**The density of states near the Fermi level and surface energy of films that contain tin compared**

Here we look at 8 films that contain tin. Their density of states near the Fermi level and surface energy, given in the table, come from calculations with PBEsol carried out in VASP 6.6.1.

\begin{tabular}{lrrrr}
\hline
crystal & crystal structure & film & DOS within 0.2 eV of the Fermi level (states/eV per atom) & surface energy (J/m²) \\
\hline
PdSn(001) & Pnma & 6.3 Å & 0.52 & 1.1 \\
CdNiSn2(10-10) & P-3m1 & 3.7 Å & 0.76 & 0.8 \\
LiAg2Sn(110) & Heusler & 6.9 Å & 0.39 & 0.8 \\
CuAuSnBi(11-20) & P3m1 & 6.5 Å & 0.52 & 0.7 \\
CdSnAs2(11-20) & R-3m & 7.9 Å & 0.45 & 0.6 \\
GeSn(100) & C2/m & 16.1 Å & 0.46 & 0.5 \\
In2AuSn2(010) & Fmm2 & 4.9 Å & 0.51 & 0.5 \\
SnSb(110) & rock salt & 8.6 Å & 0.60 & 0.5 \\
\hline
\end{tabular}

The density of states near the Fermi level is highest for CdNiSn2(10-10), at 0.76 states/eV per atom, and lowest for LiAg2Sn(110), at 0.39 states/eV per atom. The surface energy does not follow the density of states near the Fermi level in any obvious way here.